Using CP2K with LDA, we calculated the density, minimum direct gap and effective electron mass for 9 crystals of space group R3m. The table shows what came out.

```
crystal,density (g/cm³),minimum direct gap (eV),electron mass (mₑ)
GaInS2,4.567,0.82,0.1
ZrSiC2,4.642,0.93,0.5
Tl3SbSe3,8.183,0.69,0.2
InPO3,5.655,1.35,0.2
Al4As3P,3.475,2.08,0.3
BAsN2,3.986,1.30,0.8
YSc2In2N5,6.584,1.63,0.5
MgZnO2,4.343,1.55,0.2
MgGaInO4,5.620,2.22,0.2
```

Of the crystals in the table, Tl3SbSe3 has the highest density, at 8.183 g/cm³, and Al4As3P has the lowest density, at 3.475 g/cm³. The minimum direct gap does not follow the density in any obvious direction for this set. A similar density does not mean a similar minimum direct gap: InPO3 has 5.655 g/cm³ and MgGaInO4 has 5.620 g/cm³, but their minimum direct gaps are 1.35 eV and 2.22 eV.

LDA usually gives volumes slightly smaller than measured ones, and so densities that are slightly too high.